Films with (11-20) faces compared by band gap, electron affinity and ionisation energy

This table covers 16 films with (11-20) faces and gives band gap, electron affinity and ionisation energy for each. The values come from HSE06@PBE calculations run in GPAW. The structures were relaxed beforehand with PBE.

<table>
<tr><th>crystal</th><th>crystal structure</th><th>film</th><th>band gap (eV)</th><th>electron affinity (eV)</th><th>ionisation energy (eV)</th></tr>
<tr><td>MgZnCdO3(11-20)</td><td>P3m1</td><td>5.0 Å</td><td>2.91</td><td>4.0</td><td>6.86</td></tr>
<tr><td>GeSn2Te2Se(11-20)</td><td>P3m1</td><td>4.3 Å</td><td>1.34</td><td>3.7</td><td>5.03</td></tr>
<tr><td>Cd2SeS(11-20)</td><td>P3m1</td><td>6.4 Å</td><td>2.63</td><td>3.9</td><td>6.56</td></tr>
<tr><td>AlInP2(11-20)</td><td>R3m</td><td>4.1 Å</td><td>2.81</td><td>3.4</td><td>6.21</td></tr>
<tr><td>BaAg2S2(11-20)</td><td>P-3m1</td><td>8.8 Å</td><td>2.08</td><td>2.8</td><td>4.86</td></tr>
<tr><td>BaGeF6(11-20)</td><td>R-3m</td><td>7.5 Å</td><td>8.08</td><td>2.9</td><td>10.98</td></tr>
<tr><td>GaBAs2(11-20)</td><td>R3m</td><td>3.7 Å</td><td>2.06</td><td>3.8</td><td>5.83</td></tr>
<tr><td>HgAs2O6(11-20)</td><td>P-31m</td><td>7.4 Å</td><td>3.58</td><td>4.8</td><td>8.35</td></tr>
<tr><td>MgZn3O4(11-20)</td><td>P3m1</td><td>4.9 Å</td><td>3.57</td><td>3.8</td><td>7.34</td></tr>
<tr><td>Li2HfF6(11-20)</td><td>P-31m</td><td>5.0 Å</td><td>9.20</td><td>1.1</td><td>10.34</td></tr>
<tr><td>CaCN2(11-20)</td><td>R-3m</td><td>7.4 Å</td><td>4.06</td><td>1.4</td><td>5.46</td></tr>
<tr><td>SnPb2SeS2(11-20)</td><td>P3m1</td><td>4.3 Å</td><td>2.02</td><td>3.1</td><td>5.09</td></tr>
<tr><td>Al3Sb2As(11-20)</td><td>P3m1</td><td>8.6 Å</td><td>1.44</td><td>3.9</td><td>5.32</td></tr>
<tr><td>BaCO3(11-20)</td><td>R3m</td><td>10.8 Å</td><td>5.55</td><td>1.0</td><td>6.54</td></tr>
<tr><td>Al2CS(11-20)</td><td>R3m</td><td>13.8 Å</td><td>1.69</td><td>3.6</td><td>5.28</td></tr>
<tr><td>Li3LaSeC(11-20)</td><td>P3m1</td><td>6.1 Å</td><td>1.58</td><td>1.9</td><td>3.51</td></tr>
</table>

Li2HfF6(11-20) has the largest band gap in the table, 9.20 eV. GeSn2Te2Se(11-20) has the smallest band gap, 1.34 eV. Crystals with a higher ionisation energy tend to have a larger band gap. Cd2SeS(11-20) breaks the tendency. With 6.56 eV, its ionisation energy is higher than the 5.46 eV of CaCN2(11-20). Its band gap of 2.63 eV is smaller than the 4.06 eV of CaCN2(11-20). The crystals that contain barium, 3 of them, have a mean band gap of 5.24 eV. For those that do not, it is 2.99 eV.